## Point defects in crystals that contain oxygen: distance to the site's neighbours and change in volume per atom

Unnamed-code calculations with rVV10 give the distance to the site's neighbours and change in volume per atom listed here for 10 point defects in crystals that contain oxygen.

| crystal | crystal structure | defect | mean distance to neighbours (Å) | change in volume (%) |
|---|---|---|---|---|
| CrO3 | Ama2 | 16.7% P, −1.2% biaxial strain in the (001) plane | 1.65 | -18.24 |
| MoO3 | Pnma | 25% V | 1.81 | -1.50 |
| PbO | Pbcm | Al-doped, cell of 32 atoms | 1.82 | -1.99 |
| HgO | Pnma | Cu-doped, cell of 32 atoms | 1.91 | -2.62 |
| CuSn3O4 | P4mm | Ga-doped, cell of 32 atoms | 1.95 | 3.07 |
| CuSiO3 | Pmma | Sn-doped, cell of 30 atoms | 1.98 | 2.32 |
| CuSnO2 | P4mm | Li-doped, cell of 32 atoms | 2.06 | -2.17 |
| TaWO4 | P-6m2 | Nb-doped, cell of 24 atoms | 2.10 | 0.12 |
| SrBi2O4 | C2/m | 12.5% S | 2.54 | 11.74 |
| Bi2S2O | Cmme | Sb-doped, cell of 30 atoms | 3.03 | 2.78 |

SrBi2O4 with 12.5% S has the largest change in volume per atom in the table, 11.74 %, and CrO3 with 16.7% P the smallest, -18.24 %. A larger distance to the site's neighbours is mostly found in crystals whose change in volume per atom is larger. The trend fails for Ga-doped CuSn3O4 against Nb-doped TaWO4. Change in volume per atom: 3.07 % and 0.12 %. Distance to the site's neighbours: 1.95 Å and 2.10 Å. So Ga-doped CuSn3O4 has the larger change in volume per atom, yet its distance to the site's neighbours is smaller.